Below are the effective electron mass, density and effective hole mass of 10 crystals of space group Cm that contain phosphorus. The values are results of PBEsol calculations carried out with VASP.

```
crystal        electron mass (mₑ)  density (g/cm³)  hole mass (mₑ)
Y2AlGaP4                     0.18             3.29            1.25
Al2GaInP4                    0.33             3.50            0.28
Al4In2SbAs3P2                0.10             4.19            0.19
Ga3InP4                      0.11             4.36            0.19
AlIn4P5                      0.08             4.38            0.17
AlGa7As5P3                   0.08             4.69            0.15
AlIn5As2P4                   0.04             4.77            0.10
AlIn2As2P                    0.05             4.78            0.12
In5AsP4                      0.03             4.95            0.08
Ga5Sb2AsP2                   0.04             5.11            0.08
```

Crystals with a larger effective hole mass mostly have a lower density. This does not hold for AlIn2As2P and AlIn5As2P4: AlIn2As2P has the larger effective hole mass of the two, 0.12 mₑ compared with 0.10 mₑ, while its density of 4.78 g/cm³ is higher than the 4.77 g/cm³ of AlIn5As2P4. The density is highest for Ga5Sb2AsP2 (5.11 g/cm³) and lowest for Y2AlGaP4 (3.29 g/cm³). Averaged over the 6 crystals that contain arsenic, the density is 4.75 g/cm³, compared with 3.88 g/cm³ for the remaining crystals.